# Table of outward shift of the neighbours and maximum shift of a host atom for germanium vacancies

The following values of outward shift of the neighbours and maximum shift of a host atom were obtained from PBEsol calculations in GPAW 26.7.0 for 20 germanium vacancies.

```
crystal  crystal structure                                                                               defect  mean outward shift of neighbours (Å)  max. shift of a host atom (Å)
SiGe                   R3m                                           Ge vacancy (site 2 of 5), cell of 29 atoms                                  -0.6                           2.25
Si5Ge2                  Cm                                           Ge vacancy (site 3 of 4), cell of 41 atoms                                  -0.6                           1.67
Si3Ge7                Imm2                                           Ge vacancy (site 2 of 4), cell of 29 atoms                                  -0.6                           1.96
SiGeSn                P3m1                                 Ge vacancy (next to 3 Si and 1 Sn), cell of 23 atoms                                  -0.5                           2.26
SiGe2Sn               P3m1                                 Ge vacancy (next to 1 Si and 3 Sn), cell of 31 atoms                                  -0.5                           0.54
SiGe11                P3m1                                          Ge vacancy (site 4 of 11), cell of 35 atoms                                  -0.5                           0.49
Si2Ge5C               P3m1                                           Ge vacancy (site 2 of 5), cell of 31 atoms                                  -0.5                           0.49
Ge7Pb                 P3m1                                           Ge vacancy (site 3 of 7), cell of 31 atoms                                  -0.4                           0.45
GeO2              P4_12_12                                                         Ge vacancy, cell of 23 atoms                                  -0.4                           0.75
Si2Ge                 P3m1                                           Ge vacancy (site 1 of 4), cell of 47 atoms                                  -0.4                           0.61
Si5Ge3                Cmm2                                 Ge vacancy (next to 1 Ge and 3 Si), cell of 31 atoms                                  -0.4                           0.54
CaGaGe            P6_3/mmc                                                         Ge vacancy, cell of 35 atoms                                  -0.3                           0.40
SiGe3                P-6m2                                           Ge vacancy (site 1 of 3), cell of 31 atoms                                  -0.3                           0.31
Ge7Sn                 P3m1                                           Ge vacancy (site 5 of 7), cell of 31 atoms                                  -0.3                           0.38
Si4Ge3C                R3m                                           Ge vacancy (site 2 of 3), cell of 31 atoms                                  -0.3                           0.45
SiGe7                  R3m  Ge vacancy (site 1 of 3), +1.6% biaxial strain in the (111) plane, cell of 31 atoms                                  -0.2                           0.37
HfGe2                 Cmcm                                           Ge vacancy (8-fold site), cell of 29 atoms                                  -0.1                           0.19
WSiGe                 I4mm                                                         Ge vacancy, cell of 26 atoms                                   0.0                           0.22
Ge2PBr                   –                                    Ge vacancy (5-fold site), sheet, cell of 31 atoms                                   0.0                           0.37
Si2GeC                P3m1                 Ge vacancy, +2% biaxial strain in the (0001) plane, cell of 35 atoms                                   0.2                           0.45
```

- Of all crystals listed, the Ge vacancy in SiGeSn has the largest maximum shift of a host atom (2.26 Å), while the Ge vacancy in HfGe2 has the smallest (0.19 Å).
- On the whole, a larger outward shift of the neighbours goes together with a smaller maximum shift of a host atom in this table.
- The tendency does not hold for every pair. For the Ge vacancy in Si2GeC, the outward shift of the neighbours is larger than for the Ge vacancy in SiGe3 (0.2 Å and -0.3 Å), but the maximum shift of a host atom is larger (0.45 Å and 0.31 Å).